### Effective hole mass, Poisson's ratio and refractive index in a set of crystals of space group Pm-3m

The table gives calculated effective hole mass, Poisson's ratio and refractive index for 10 crystals of space group Pm-3m. The calculations were done in Quantum ESPRESSO at the PBE level.

| crystal | hole mass (mₑ) | Poisson's ratio | long-wavelength refractive index |
|---|---|---|---|
| K4IF3 | 1.778 | 0.2574 | 1.5 |
| Sr3CdF8 | 3.750 | 0.3344 | 1.5 |
| Na4H3Cl | 1.407 | 0.2100 | 1.7 |
| Li4HCl3 | 1.623 | 0.2164 | 1.8 |
| Na4H3I | 1.392 | 0.2286 | 1.8 |
| Na3LiH4 | 1.030 | 0.1627 | 1.8 |
| NaLi3I4 | 0.729 | 0.2504 | 2.0 |
| Sr4SeS3 | 0.503 | 0.2281 | 2.2 |
| Sr4Se3S | 0.452 | 0.2295 | 2.2 |
| Ca3PI3 | 0.385 | 0.2393 | 2.4 |

Crystals with a larger effective hole mass mostly have a lower refractive index. Li4HCl3 and Na4H3Cl depart from this pattern. The effective hole mass is larger for Li4HCl3 (1.623 mₑ) than for Na4H3Cl (1.407 mₑ), yet the refractive index of Li4HCl3, at 1.8, is higher than the 1.7 found for Na4H3Cl.